## Crystals that contain oxygen: band gaps

We consider 6 crystals that contain oxygen. Their band gaps, given in the table, are results of LDA calculations carried out in GPAW. It should be mentioned that the crystal structures had been relaxed with PBEsol before these values were calculated. Unlike the other columns, the mean atomic mass is not calculated but obtained from the formula of each crystal.

| crystal | structure | mean atomic mass (u) | band gap (eV) |
|---|---|---|---|
| MgV2ZnO6 | Amm2 | 28.8 | 0.453 |
| KLiNb2O6 | R3 | 32.8 | 2.663 |
| HfTi3O8 | P2/m | 37.5 | 1.960 |
| VInO4 | I4_1/amd | 38.3 | 2.455 |
| GeSnO4 | F-43m | 42.6 | 1.779 |
| Ba2ScBiO6 | R-3 | 62.5 | 1.909 |

The band gap ranges from 0.453 eV for MgV2ZnO6 to 2.663 eV for KLiNb2O6. No clear tendency links the band gap with the mean atomic mass in this set of crystals.